Calculations with PET-MAD-S 1.6 in UPET 0.3.1 supply the maximum zone-centre phonon frequency without LO shift, minimum optical phonon frequency and volume per atom of the 12 crystals of space group Pmn2_1 that contain sulfur gathered in the following table.

| crystal | max. phonon at Γ, no LO shift (cm⁻¹) | min. optical phonon at Γ (cm⁻¹) | volume per atom (Å³) |
|---|---|---|---|
| Cd2SeS | 274 | 39 | 27.0 |
| In2TeS | 304 | 33 | 29.3 |
| Zn2SeS | 312 | 68 | 21.1 |
| InCd2AgS4 | 316 | 29 | 25.0 |
| IrBiS | 329 | 84 | 20.6 |
| IrSbS | 336 | 99 | 19.5 |
| ZnAg2SnS4 | 337 | 27 | 23.0 |
| Mg2SeS | 348 | 69 | 24.5 |
| CuInS2 | 355 | 51 | 21.3 |
| IrAsS | 362 | 112 | 17.0 |
| AlCd2AgS4 | 439 | 36 | 23.3 |
| Al2SeS | 462 | 67 | 24.7 |

Crystals with a higher minimum optical phonon frequency mostly have a smaller volume per atom. Against this tendency, Cd2SeS has a higher minimum optical phonon frequency than ZnAg2SnS4 (39 cm⁻¹ against 27 cm⁻¹) but a larger volume per atom (27.0 Å³ against 23.0 Å³).